# Calculated density of states near the Fermi level and work function of films with (100) faces

Using CP2K with optB88-vdW, the density of states near the Fermi level and work function were calculated for 15 films with (100) faces, and the results are gathered in the table. Before these calculations, all structures were relaxed with PBE.

\begin{tabular}{lrrrr}
\hline
crystal & crystal structure & film & DOS within 0.2 eV of the Fermi level (states/eV per atom) & work function (eV) \\
\hline
Ti3NbN4(100) & I4/mmm & 8.6 Å & 0.532 & 3.19 \\
Sr2ZnNiP2F2(100) & – & 8 Å, Ni at the surface & 0.301 & 4.00 \\
ZrHfGe2(100) & Pmmn & 6.0 Å & 0.750 & 4.22 \\
TaMoN(100) & P4/nmm & 7.7 Å & 0.692 & 4.26 \\
CaPd2Ge2(100) & I4/mmm & 8.7 Å & 0.572 & 4.27 \\
Ti2Si3Ge(100) & C2 & 6.4 Å & 0.664 & 4.53 \\
WMoN2(100) & Imm2 & 4.3 Å & 0.680 & 4.58 \\
WMoSi4(100) & C2/m & 7.9 Å & 0.506 & 4.68 \\
TiPtSi2(100) & Pmn2\_1 & 8.1 Å & 0.479 & 4.69 \\
MoSiGe(100) & I4mm & 6.6 Å & 0.782 & 4.77 \\
TaNi3(100) & Pmmn & 6.4 Å & 0.455 & 4.90 \\
WP2(100) & C2/m & 11.2 Å & 0.470 & 4.94 \\
NiIrSi2(100) & Pmn2\_1 & 12.2 Å & 0.330 & 5.13 \\
Pt3Ge2(100) & Cmcm & 5.3 Å & 0.520 & 5.32 \\
Cu3Se2(100) & P-42\_1m & 9.6 Å & 0.710 & 5.68 \\
\hline
\end{tabular}

Among these crystals, MoSiGe(100) has the highest density of states near the Fermi level at 0.782 states/eV per atom, while Sr2ZnNiP2F2(100) has the lowest at 0.301 states/eV per atom. Within this table, the work function and the density of states near the Fermi level show no clear relation to each other.